### Computed densities of states near the Fermi level for a set of crystals that contain copper

CP2K calculations at the PBE level supplied the densities of states near the Fermi level of the 10 crystals that contain copper collected here. All geometries had first been relaxed with PBEsol, a different method from the one used here. One column stands apart: the mean atomic mass follows from the composition, not from the calculations.

```
crystal,structure,mean atomic mass (u),DOS within 0.2 eV of the Fermi level (states/eV per atom)
Zn3Cu3P4,P-43m,51,0.4
ScCu,Cmcm,54,0.8
Cd2CuO3,Immm,56,0.1
Al4CuIr,P4/mmm,61,0.4
NiCu5,R-3m,63,0.5
Al3Cu2Pt,P4/mmm,67,0.3
AlCuAg2,I-4m2,77,0.3
Zr2Cu,I4/mcm,82,1.2
CuPtSn2,P-3m1,124,0.4
CuAg3Au2Sn2,Amm2,127,0.3
```

At the top stands Zr2Cu, whose density of states near the Fermi level of 1.2 states/eV per atom is the highest in the table. At the other end lies Cd2CuO3, at 0.1 states/eV per atom. There is no obvious trend linking mean atomic mass to density of states near the Fermi level among these crystals.